Calculations with PBE in VASP give the work function and density of states near the Fermi level for each of the 10 single layers that contain selenium in the table.

```
crystal       work function (eV)  DOS within 0.2 eV of the Fermi level (states/eV per atom)
Pt3Ge5Se5S3                4.193                                                        0.4
Cd4Te3Se                   4.752                                                        0.2
GeSnTeSeS2                 5.205                                                        0.3
VMoSe4                     5.422                                                        0.5
TaNbMo2Se8                 5.447                                                        0.6
Ta3Se5S                    5.460                                                        0.8
TaBiSe4                    5.503                                                        0.3
Zr2VSe6                    5.507                                                        0.6
Ti2ReSn2Se10               5.527                                                        0.5
Zr2Sn2Te3Se5               5.560                                                        0.2
```

The work function ranges from 4.193 eV for Pt3Ge5Se5S3 to 5.560 eV for Zr2Sn2Te3Se5. Sorting the crystals by density of states near the Fermi level leaves the work function without any clear order, so the two appear unrelated in this set. The 3 crystals that contain sulfur have a mean work function of 4.953 eV. For the others, the mean is 5.388 eV.